Formation energy and net spin moment per atom of crystals of space group R3m

The table lists formation energy and net spin moment per atom for 10 crystals of space group R3m, calculated with PBE in VASP 6.6.1. Mean atomic mass is fixed by the formula, so it is not a result of these calculations.

| crystal | formation energy (eV/atom) | mean atomic mass (u) | net moment per atom (μB) |
|---|---|---|---|
| GaInFeO4 | -1.47 | 43.48 | 0.592 |
| Mn2SbAsO6 | -1.40 | 40.26 | 0.800 |
| MgCu4O5 | -0.87 | 35.85 | 0.081 |
| Mn7Cr3Al16 | -0.15 | 37.39 | 0.245 |
| V5Fe3CoSb4 | -0.11 | 74.48 | 0.001 |
| Mn9Ga16Fe | -0.03 | 64.07 | 0.064 |
| Co2Ni3Cu2 | 0.03 | 60.15 | 0.723 |
| Mn5Al5Ag3 | 0.04 | 56.40 | 0.534 |
| Mn2Fe2Co2PdPt | 0.05 | 80.12 | 2.111 |
| MnCrCd2Pt2 | 0.10 | 120.32 | 1.420 |

Formation energy ranges from -1.47 eV/atom for GaInFeO4 to 0.10 eV/atom for MnCrCd2Pt2. Where the mean atomic mass is higher, the formation energy is usually higher too. Compare V5Fe3CoSb4 and Mn5Al5Ag3: the mean atomic mass is higher for V5Fe3CoSb4 (74.48 u, against 56.40 u), but the formation energy is lower (-0.11 eV/atom, against 0.04 eV/atom).